The table lists the gap between filled and empty levels and change in volume per atom of 14 point defects in crystals that contain fluorine. The values were calculated with PBE in VASP.

\begin{tabular}{lrrrr}
\hline
crystal & crystal structure & defect & gap between filled and empty levels (eV) & change in volume (\%) \\
\hline
LuF3 & P-3m1 & Sr-doped, cell of 36 atoms & 0.000 & 3.5 \\
H4NF & P6\_3mc & 12.5\% O & 0.000 & 1.7 \\
SrClF & P4/nmm & Pb-doped, cell of 24 atoms & 5.334 & 0.4 \\
MnF2 & P4\_2/mnm & Fe-doped, cell of 24 atoms & 0.359 & -1.0 \\
ScF3 & ReO3 type & Zr-doped, cell of 32 atoms & 0.000 & 1.8 \\
MgSbF5 & P2\_1/c & Ag-doped, cell of 28 atoms & 0.325 & 3.9 \\
KAuF4 & I4/mcm & Cl-doped, cell of 24 atoms & 2.057 & 4.6 \\
CaClF & Pmmn & 12.5\% Se, +1.2\% biaxial strain in the (100) plane & 0.509 & 0.9 \\
Ca3PbF8 & Pm-3m & S-doped, cell of 24 atoms & 0.515 & 5.3 \\
K2TiF6 & P-3m1 & Tl-doped, cell of 27 atoms & 3.989 & 2.2 \\
RhF3 & R-3c & 4.17\% O & 0.445 & -0.3 \\
KYF4 & R-3m & Sr-doped, cell of 24 atoms & 0.000 & -1.6 \\
CsKF2 & P4/mmm & Sr-doped, cell of 32 atoms & 0.000 & -0.1 \\
CsHF2 & I4/mcm & Rb-doped, cell of 32 atoms & 6.525 & -1.9 \\
\hline
\end{tabular}

Of the crystals in the table, S-doped Ca3PbF8 has the largest change in volume per atom, at 5.3 %. Rb-doped CsHF2 has the smallest, at −1.9 %. These crystals show no clear trend in the gap between filled and empty levels with the change in volume per atom.